The table below lists the outward shift of the neighbours, maximum gap near the Fermi level and maximum shift of a host atom of 15 magnesium vacancies, calculated with r2SCAN in VASP 6.6.1.

| crystal | crystal structure | defect | mean outward shift of neighbours (Å) | max. gap near the Fermi level (eV) | max. shift of a host atom (Å) |
|---|---|---|---|---|---|
| Mg3ZnO4 | Cmmm | Mg vacancy (site 1 of 2), cell of 31 atoms | 0.1 | 3.826 | 0.15 |
| MgO | wurtzite | Mg vacancy, cell of 35 atoms | 0.2 | 3.740 | 0.25 |
| MgS | wurtzite | Mg vacancy, cell of 35 atoms | 0.1 | 3.638 | 0.09 |
| MgH2 | Pbcn | Mg vacancy, cell of 23 atoms | 0.3 | 3.488 | 2.61 |
| Mg4CdS5 | R3m | Mg vacancy (site 2 of 4), cell of 29 atoms | 0.1 | 2.866 | 0.11 |
| Mg5ZnS6 | C2/m | Mg vacancy (site 1 of 3), cell of 23 atoms | 0.0 | 2.382 | 0.06 |
| Mg2ZnCdO4 | Pm | Mg vacancy (site 2 of 2), cell of 31 atoms | 0.2 | 1.655 | 0.46 |
| Mg2FeH6 | Fm-3m | Mg vacancy, cell of 35 atoms | 0.1 | 1.526 | 0.08 |
| MgSnP2 | I-42d | Mg vacancy, cell of 31 atoms | -0.1 | 1.228 | 0.10 |
| MgRh2O4 | spinel | Mg vacancy, cell of 27 atoms | 0.2 | 1.154 | 0.17 |
| CaMg3H8 | Immm | Mg vacancy (site 1 of 2), cell of 23 atoms | 0.4 | 0.830 | 0.88 |
| MgPb3Se4 | R-3m | Mg vacancy, cell of 31 atoms | 0.1 | 0.532 | 0.15 |
| Mg2Ge | antifluorite | Mg vacancy, cell of 23 atoms | 0.0 | 0.518 | 0.13 |
| MgCuP | Pnma | Mg vacancy, cell of 23 atoms | 0.0 | 0.410 | 0.11 |
| MgSn2Se2S | P-3m1 | Mg vacancy, cell of 23 atoms | 0.2 | 0.349 | 0.31 |

The table does not suggest any clear connection between the outward shift of the neighbours and the maximum gap near the Fermi level. The largest maximum gap near the Fermi level in the table belongs to the Mg vacancy in Mg3ZnO4, at 3.826 eV. The smallest belongs to the Mg vacancy in MgSn2Se2S, at 0.349 eV.